Calculated mean nearest-neighbour distance, lattice parameter b and density for crystals of space group F222

We calculated the mean nearest-neighbour distance, lattice parameter b and density of 12 crystals of space group F222 with PET-MAD-S 1.6, using UPET. The table collects the results. The mean atomic mass is not a calculated result. It follows from the formula.

| crystal | mean nearest-neighbour distance (Å) | mean atomic mass (u) | b (Å) | density (g/cm³) |
|---|---|---|---|---|
| TiVSi4 | 2.487 | 35.2 | 8.05 | 4.458 |
| TiWSi4 | 2.520 | 57.3 | 8.11 | 7.055 |
| TiVSi2Ge2 | 2.538 | 50.0 | 8.27 | 5.898 |
| HfWSi4 | 2.567 | 79.1 | 8.27 | 9.060 |
| TiTaSi2Ge2 | 2.570 | 71.7 | 8.42 | 7.941 |
| TiNbSi2Ge2 | 2.580 | 57.0 | 8.50 | 6.266 |
| HfTiSi4 | 2.583 | 56.4 | 8.41 | 6.224 |
| ZrTiSi4 | 2.593 | 41.9 | 8.49 | 4.538 |
| ZrTiSi2Ge2 | 2.635 | 56.8 | 8.70 | 5.793 |
| Sc2Ta2GaAs | 2.708 | 99.4 | 8.88 | 9.241 |
| GeSn | 2.790 | 95.7 | 7.62 | 6.841 |
| SnPb | 3.111 | 163.0 | 8.53 | 8.976 |

Crystals with a higher density mostly have a higher mean atomic mass too. Compare TiTaSi2Ge2 and GeSn. The density of TiTaSi2Ge2 is higher, 7.941 g/cm³ against 6.841 g/cm³, but its mean atomic mass is lower: 71.7 u against 95.7 u.

Why is GeSn less dense than TiTaSi2Ge2 when its atoms are heavier? Density is mean atomic mass divided by volume per atom, and the volume per atom of GeSn is 23.221 Å³, against 14.995 Å³ for TiTaSi2Ge2. That larger volume decides it. The density of HfWSi4 is 9.060 g/cm³, that of SnPb 8.976 g/cm³, close to each other. Yet the mean atomic mass is 79.1 u for HfWSi4 and 163.0 u for SnPb. Not all of these crystals are necessarily makeable, and the calculations do not show which are. Some exist only on paper.